# Results for crystals of space group I4/mmm: net spin moments per atom

The table below lists the net spin moments per atom of 10 crystals of space group I4/mmm, calculated with LDA in Quantum ESPRESSO. Unlike the other columns, the mean atomic mass is taken from the formula rather than from any calculation.

| crystal | net moment per atom (μB) | mean atomic mass (u) |
|---|---|---|
| Ni2Pt | 0.505 | 104.16 |
| LaCo2P2 | 0.000 | 63.74 |
| Ni | 0.578 | 58.69 |
| Fe2Ni | 1.738 | 56.79 |
| Ba3Fe2O6 | 0.765 | 56.33 |
| SrCo2P2 | 0.000 | 53.49 |
| Ba2GaFeO4F2 | 0.430 | 50.22 |
| Sr3Fe2O6 | 0.661 | 42.78 |
| Sr4ZrTiMn2O12 | 0.300 | 39.57 |
| CrN | 0.000 | 33.00 |

With mean atomic masses of 56.79 u and 56.33 u, Fe2Ni and Ba3Fe2O6 hardly differ in this respect, whereas their net spin moments per atom of 1.738 μB and 0.765 μB do. Comparing the mean atomic mass with the net spin moment per atom across the table, no consistent relation emerges. Of the crystals listed, 4 contain iron. Their mean net spin moment per atom is 0.898 μB, while the others have a mean of 0.230 μB.